The table below lists the defect formation energy, density of states near the Fermi level and maximum shift of a host atom of 8 point defects in crystals that contain ruthenium. All values were calculated with PBEsol in the unnamed code.

```
crystal,crystal structure,defect,defect formation energy (eV),DOS within 0.4 eV of the Fermi level (states/eV per atom),max. shift of a host atom (Å)
PtRu3,Imm2,"Ru-on-Pt antisite, cell of 36 atoms",-0.2,1.04,0.03
ZrRu,CsCl type,"H interstitial, cell of 33 atoms",0.0,0.39,0.12
RuMo,WC type,"Mo-on-Ru antisite, +1.2% biaxial strain in the (0001) plane, cell of 36 atoms",0.9,1.01,0.02
CoRuSi2,P2_1,"Co vacancy, cell of 31 atoms",1.2,0.53,0.15
Ti5Ru4W,P4/mmm,"W vacancy, cell of 39 atoms",1.9,0.49,0.04
RuW,WC type,"Ru vacancy, cell of 35 atoms",3.2,0.86,0.05
Ru7Mo,Cmm2,"Mo vacancy, cell of 31 atoms",3.2,0.89,0.05
RuB2,Pmmn,"Ru vacancy, cell of 23 atoms",4.3,0.26,0.13
```

The Co vacancy in CoRuSi2 has the largest maximum shift of a host atom in the table (0.15 Å), and the Mo-on-Ru antisite in RuMo the smallest (0.02 Å). Crystals with a higher density of states near the Fermi level mostly have a smaller maximum shift of a host atom, though this is a tendency and not a strict rule. The Co vacancy in CoRuSi2 and the H interstitial in ZrRu go against this trend. The Co vacancy in CoRuSi2 has the higher density of states near the Fermi level of the two (0.53 states/eV per atom against 0.39 states/eV per atom), yet its maximum shift of a host atom (0.15 Å) is larger than that of the H interstitial in ZrRu (0.12 Å).